## A computational survey of densities of states near the Fermi level in crystals of space group P3m1

Using rev-vdW-DF2 within Quantum ESPRESSO 7.5, we calculated the densities of states near the Fermi level of 8 crystals of space group P3m1. The results are collected in the table. Values of the mean atomic mass follow from the formula of each crystal and are not calculation results.

| crystal | DOS within 0.2 eV of the Fermi level (states/eV per atom) | mean atomic mass (u) |
|---|---|---|
| YAl2BN4 | 0.15 | 26 |
| Ge2SeS3 | 0.16 | 53 |
| ScGe2SbO5 | 0.23 | 44 |
| ScGe2BiO5 | 0.24 | 53 |
| ScGe2AsO5 | 0.29 | 38 |
| ReSnTe3Se | 0.67 | 128 |
| CoNiPI | 0.71 | 69 |
| TaNbTe3Se | 1.01 | 123 |

The density of states near the Fermi level ranges from 0.15 states/eV per atom for YAl2BN4 to 1.01 states/eV per atom for TaNbTe3Se. A higher mean atomic mass is, for the most part, accompanied by a higher density of states near the Fermi level.

One departure from the trend concerns Ge2SeS3 and ScGe2AsO5: the mean atomic mass of Ge2SeS3 is higher (53 u versus 38 u), yet its density of states near the Fermi level (0.16 states/eV per atom) is lower than that of ScGe2AsO5 (0.29 states/eV per atom). Along ScGe2AsO5 0.29 states/eV per atom, ScGe2SbO5 0.23 states/eV per atom, ScGe2BiO5 0.24 states/eV per atom, the density of states near the Fermi level changes direction as the varied element moves down the group.

Whether all of these crystals can actually be made is not determined by calculations of this type, and some exist only in theory.